Films with (001) faces, with calculated mean nearest-neighbour distance and surface energy

For 9 films with (001) faces we calculated the mean nearest-neighbour distance and surface energy with SevenNet-l3i5+D3(BJ), using SevenNet 0.13.0, and collected the results in the table below.

```
crystal         crystal structure    film  mean nearest-neighbour distance (Å)  surface energy (J/m²)
BeO(001)                 P4_2/mnm  12.1 Å                               1.5872                  2.108
SiO2(001)                  rutile   4.0 Å                               1.6652                  3.184
ScTaO4(001)                  P2/c   5.2 Å                               1.9080                  1.436
AgAsO2(001)                    C2   6.3 Å                               1.9092                  0.489
ZrTiO4(001)                  P2_1  10.3 Å                               1.9724                  2.374
HfO2(001)                    Pbca  15.1 Å                               2.0626                  1.954
BaLa2HfO6(001)             P2_1/c   4.4 Å                               2.1702                  1.344
ReTeS(001)                  F-43m  15.0 Å                               2.4731                  0.817
KF(001)                 rock salt   8.1 Å                               2.6610                  0.338
```

The mean nearest-neighbour distance ranges from 1.5872 Å for BeO(001) to 2.6610 Å for KF(001). As a rule, the surface energy is lower where the mean nearest-neighbour distance is larger. This is a tendency, not a strict law. ZrTiO4(001) and ScTaO4(001) go against this tendency. ZrTiO4(001) has the larger mean nearest-neighbour distance of the two (1.9724 Å against 1.9080 Å), yet its surface energy (2.374 J/m²) is higher than that of ScTaO4(001) (1.436 J/m²).